The following table holds the density, net spin moment per atom and density of states near the Fermi level of 7 crystals that contain titanium. Each value was obtained from a PBEsol calculation in Quantum ESPRESSO 7.5.

| crystal | density (g/cm³) | net moment per atom (μB) | DOS within 0.2 eV of the Fermi level (states/eV per atom) |
|---|---|---|---|
| Ti2VMn4W (R-3m) | 9.2 | 0.047 | 0.605 |
| TiMo (P4/mmm) | 7.6 | 0.002 | 1.292 |
| BaHfTi2O6 (I-42m) | 7.2 | 0.197 | 0.453 |
| La2TiFeO6 (Fm-3m) | 6.7 | 0.400 | 0.254 |
| TiAs (P6_3/mmc) | 6.1 | 0.139 | 0.423 |
| TiNbO4 (I-4m2) | 4.7 | 0.091 | 0.584 |
| TiP (P6_3/mmc) | 4.4 | 0.098 | 0.351 |

- Among these crystals, La2TiFeO6 reaches the largest net spin moment per atom. The crystal with the smallest net spin moment per atom is TiMo.
- Crystals with a higher density of states near the Fermi level tend to have a smaller net spin moment per atom.
- One exception is BaHfTi2O6. Its density of states near the Fermi level of 0.453 states/eV per atom exceeds the 0.351 states/eV per atom of TiP, but its net spin moment per atom (0.197 μB) is larger than that of TiP (0.098 μB).
- The 3 crystals that contain oxygen have a mean net spin moment per atom of 0.229 μB. The others average 0.072 μB.